# Electronic permittivity, density, volume per atom and band gap for a set of crystals of three elements

For 6 crystals of three elements, the electronic permittivity, density, volume per atom and band gap were calculated with PBEsol, using VASP, and are given below.

| crystal | electronic relative permittivity | density (g/cm³) | volume per atom (Å³) | band gap (eV) |
|---|---|---|---|---|
| Sc2InN3 (Immm) | 9.53 | 5.853 | 11.668 | 1.068 |
| KNbO3 (P4mm) | 5.80 | 4.670 | 12.801 | 1.544 |
| CaTiO3 (P4mm) | 5.54 | 3.880 | 11.637 | 2.159 |
| K4HI3 (Pm-3m) | 2.92 | 2.759 | 40.483 | 2.974 |
| AcBrO (P4/nmm) | 4.55 | 7.948 | 22.489 | 3.948 |
| CsNaCl2 (Cmcm) | 2.65 | 3.145 | 29.935 | 4.705 |

No crystal in the table had a band gap above that of CsNaCl2, which was 4.705 eV, or below that of Sc2InN3, which was 1.068 eV. In most cases, a larger band gap went with a lower electronic permittivity. The tendency did not hold for AcBrO and K4HI3. AcBrO had a band gap of 3.948 eV and an electronic permittivity of 4.55, while K4HI3 had 2.974 eV and 2.92, so the larger band gap came with the higher electronic permittivity.